For 13 crystals of space group I-4m2 I calculated the volume per atom, formation energy and density with PBE, running the calculations in VASP. The table lists the results. The mean atomic mass follows from the chemical formula alone, so it is not a computed result.

\begin{tabular}{lrrrr}
\hline
crystal & mean atomic mass (u) & volume per atom (Å³) & formation energy (eV/atom) & density (g/cm³) \\
\hline
Tl5BiSb4 & 171.79 & 39.9 & 0.1479 & 7.1 \\
K3NaCu4Mo4N8 & 44.52 & 16.5 & 0.0695 & 4.5 \\
GaIn4Bi5 & 157.39 & 38.9 & 0.0162 & 6.7 \\
Hg5Te3Se2 & 154.37 & 34.4 & -0.1681 & 7.4 \\
Al2SbP2N & 41.95 & 18.8 & -0.2207 & 3.7 \\
GaIn2As3 & 87.35 & 27.6 & -0.2574 & 5.3 \\
TiNiRuSi2 & 52.76 & 14.1 & -0.5776 & 6.2 \\
Zn5Te2S3 & 67.83 & 23.6 & -0.6170 & 4.8 \\
LaGaGe & 93.75 & 23.7 & -0.7345 & 6.6 \\
HfNiPtSi2 & 97.69 & 14.9 & -0.7601 & 10.9 \\
TiMnN & 38.94 & 11.6 & -0.8160 & 5.6 \\
LuAgSO & 82.72 & 17.5 & -1.5275 & 7.8 \\
LuNbGe2O8 & 45.09 & 12.1 & -2.3015 & 6.2 \\
\hline
\end{tabular}

The volume per atom ranges from 11.6 Å³ for TiMnN up to 39.9 Å³ for Tl5BiSb4. I see a tendency for crystals with a higher mean atomic mass to have a larger volume per atom too, with some exceptions. Against this tendency, the volume per atom of HfNiPtSi2 (14.9 Å³) is smaller than that of Zn5Te2S3 (23.6 Å³), although HfNiPtSi2 has a higher mean atomic mass (97.69 u against 67.83 u).